## Films with (110) faces: work function, surface energy and mean nearest-neighbour distance

For 8 films with (110) faces, we calculate the work function, surface energy and mean nearest-neighbour distance with PBEsol, running the calculations in VASP 6.6.1, and collect the results in the table below.

```
crystal        crystal structure    film  work function (eV)  surface energy (J/m²)  mean nearest-neighbour distance (Å)
BaMg2Tl(110)             Heusler  10.8 Å                 2.4                   0.41                               3.2077
HfTiCN(110)               P4/mmm  11.0 Å                 3.1                   1.71                               2.1253
LiGd(110)              CsCl type   5.2 Å                 3.1                   0.71                               3.2084
HfTiSi4(110)                F222   4.2 Å                 3.7                   2.13                               2.4551
Li2InNi(110)               F-43m   6.5 Å                 3.7                   1.03                               2.5507
VRuSi(110)          half-Heusler   6.0 Å                 4.3                   2.17                               2.3854
Li2GaPTe(110)             P4/mmm   7.6 Å                 4.5                   0.42                               2.5228
MnPtSb(110)         half-Heusler   8.7 Å                 4.6                   1.22                               2.5906
```

VRuSi(110) has the highest surface energy in the table, 2.17 J/m², while BaMg2Tl(110) has the lowest, 0.41 J/m². Where the surface energy is higher, the mean nearest-neighbour distance tends to be smaller. With a surface energy of 1.22 J/m², MnPtSb(110) outranks Li2GaPTe(110) at 0.42 J/m². Its mean nearest-neighbour distance, however, comes out larger: 2.5906 Å for MnPtSb(110) against 2.5228 Å for Li2GaPTe(110). Among the crystals, 3 contain lithium. Their mean surface energy is 0.72 J/m², against 1.53 J/m² for all the others.